Results for crystals of space group Amm2 that contain germanium: transverse speed of sound, maximum zone-centre phonon frequency without LO shift and Poisson's ratio

For 18 crystals of space group Amm2 that contain germanium, the transverse speed of sound, maximum zone-centre phonon frequency without LO shift and Poisson's ratio were calculated with PET-OMAD-S. The calculations were performed with UPET, and the results are collected in the table. The column for the mean atomic mass contains no calculated results, since this quantity is determined by the formula.

| crystal | mean atomic mass (u) | transverse speed of sound (km/s) | max. phonon at Γ, no LO shift (cm⁻¹) | Poisson's ratio |
|---|---|---|---|---|
| V2Si3Ge | 43.1 | 4.7 | 383.18 | 0.2093 |
| WGeO5 | 48.1 | 3.6 | 875.29 | 0.3090 |
| Ca2GaGe | 55.6 | 2.9 | 214.03 | 0.2096 |
| Mo2Si3Ge | 58.1 | 4.6 | 387.99 | 0.1926 |
| VWSi3Ge | 65.3 | 4.2 | 407.00 | 0.1922 |
| ScZrGa2Ge2 | 70.1 | 2.7 | 271.42 | 0.2841 |
| ZrWSi3Ge | 72.0 | 3.5 | 341.82 | 0.2471 |
| NbWSi3Ge | 72.3 | 4.0 | 356.15 | 0.2007 |
| WMoSi3Ge | 72.8 | 4.2 | 395.30 | 0.1924 |
| GeSn4C3 | 72.9 | 2.8 | 553.96 | 0.2743 |
| WMoSi2Ge2 | 80.2 | 4.0 | 362.08 | 0.1958 |
| Ti2Pd3MoGe3 | 81.0 | 2.6 | 269.61 | 0.3376 |
| GeSnSbCl | 87.1 | 1.9 | 161.60 | 0.3306 |
| W2Si3Ge | 87.4 | 3.9 | 402.58 | 0.1918 |
| Ti2Pd3WGe3 | 90.7 | 2.5 | 275.37 | 0.3446 |
| La2SiGe | 94.6 | 1.9 | 236.95 | 0.3498 |
| La2CdGe | 115.7 | 1.6 | 146.31 | 0.3570 |
| GePb4C3 | 117.2 | 1.8 | 476.40 | 0.3086 |

With 0.3570, La2CdGe has the highest Poisson's ratio of all crystals in the table, whereas the Poisson's ratio of W2Si3Ge is lowest, at 0.1918. Where the transverse speed of sound is higher, the Poisson's ratio is mostly lower. This trend is not followed by V2Si3Ge and W2Si3Ge. For V2Si3Ge, the transverse speed of sound is 4.7 km/s and the Poisson's ratio is 0.2093, while for W2Si3Ge they are 3.9 km/s and 0.1918. Thus the transverse speed of sound of V2Si3Ge is higher, but its Poisson's ratio is higher. When the crystals are divided according to whether they contain silicon, the mean Poisson's ratio is 0.2191 for the 9 that do and 0.3062 for those that do not.